For 6 films with (110) faces, the table gives the surface energy and density of states near the Fermi level as calculated with PBEsol in Quantum ESPRESSO.

```
crystal         crystal structure    film  surface energy (J/m²)  DOS within 0.2 eV of the Fermi level (states/eV per atom)
TiVC2(110)                 P4/mmm   8.4 Å                    1.6                                                      0.321
WMoGe4(110)                  Cmme   6.1 Å                    1.9                                                      0.423
WMoSi2Ge2(110)               C2/m  12.0 Å                    2.1                                                      0.460
AlGaNiRu(110)                P4mm   8.4 Å                    1.9                                                      0.548
WMo2(110)                  I4/mmm   6.6 Å                    3.4                                                      1.000
Ti(110)                       fcc  10.0 Å                    2.1                                                      1.646
```

- The highest surface energy belongs to WMo2(110), with 3.4 J/m². At the other end, the surface energy of TiVC2(110) is lowest, with 1.6 J/m².
- The density of states near the Fermi level mostly increases along with the surface energy: a higher surface energy usually comes with a higher density of states near the Fermi level.
- Compared with AlGaNiRu(110), WMoSi2Ge2(110) has a higher surface energy (2.1 J/m² against 1.9 J/m²) but a lower density of states near the Fermi level (0.460 states/eV per atom against 0.548 states/eV per atom), contrary to the trend.
- The 3 crystals that contain molybdenum have a mean surface energy of 2.5 J/m², and the others one of 1.9 J/m².